**Crystals of space group P-6m2, computed volume per atom and density**

For 9 crystals of space group P-6m2, volume per atom and density were calculated with PBE, using VASP. The results are tabulated below. Mean atomic mass is not a calculated result. It follows from the formula.

| crystal | volume per atom (Å³) | mean atomic mass (u) | density (g/cm³) |
|---|---|---|---|
| Sn5H | 24.82 | 99.1 | 6.630 |
| MgO | 11.93 | 20.2 | 2.805 |
| Zn2Ga2O3 | 14.35 | 45.5 | 5.260 |
| ScWF | 17.02 | 82.6 | 8.059 |
| AlP5 | 14.77 | 30.3 | 3.407 |
| Na4Au | 39.19 | 57.8 | 2.448 |
| Ca3ZrN3 | 22.56 | 36.2 | 2.665 |
| K3LuN2 | 19.53 | 53.4 | 4.539 |
| Al3H | 13.39 | 20.5 | 2.541 |

Volume per atom is largest for Na4Au, at 39.19 Å³, and smallest for MgO, at 11.93 Å³. A higher mean atomic mass generally goes with a larger volume per atom, though not in every case. Compare ScWF and Ca3ZrN3: mean atomic mass is 82.6 u and 36.2 u, volume per atom is 17.02 Å³ and 22.56 Å³. So ScWF has the higher mean atomic mass but the smaller volume per atom.